Listed below are the elastic constant C44, transverse speed of sound and formation energy of 12 crystals that contain silicon, as calculated with PET-OMAD-S using UPET.

```
crystal	structure	C44 (GPa)	transverse speed of sound (km/s)	formation energy (eV/atom)
Nb3VSiC3	P3m1	176.52	4.3	-0.6066
TiMoSi2	P-6m2	159.05	3.4	-0.4337
HfSiGe4N8	R3m	103.81	4.2	-0.4835
Si2BP	I-42d	102.82	5.6	-0.1919
TaSiC2	R3m	56.13	3.3	0.0649
LaAlSi	I4_1md	49.87	3.0	-0.5743
SrSi2	CdI2 type	46.61	3.0	-0.4211
VRuSi	half-Heusler	46.26	2.4	-0.2643
Cd2SiSnP4	I-4	42.62	2.7	-0.1449
Si3Ge11	R3m	37.43	3.0	0.0086
BaSiGe	R3m	33.78	2.5	-0.3528
W2Si3C5	I-4m2	23.43	2.6	0.1716
```

Of the crystals listed, Si2BP has the highest transverse speed of sound (5.6 km/s) and VRuSi the lowest transverse speed of sound (2.4 km/s). The elastic constants C44 and transverse speeds of sound in the table are broadly correlated: crystals with a higher elastic constant C44 mostly show a higher transverse speed of sound. This trend is not followed by TiMoSi2 and Si2BP. For TiMoSi2, the elastic constant C44 is 159.05 GPa and the transverse speed of sound is 3.4 km/s, while for Si2BP they are 102.82 GPa and 5.6 km/s. Thus the elastic constant C44 of TiMoSi2 is higher, but its transverse speed of sound is lower.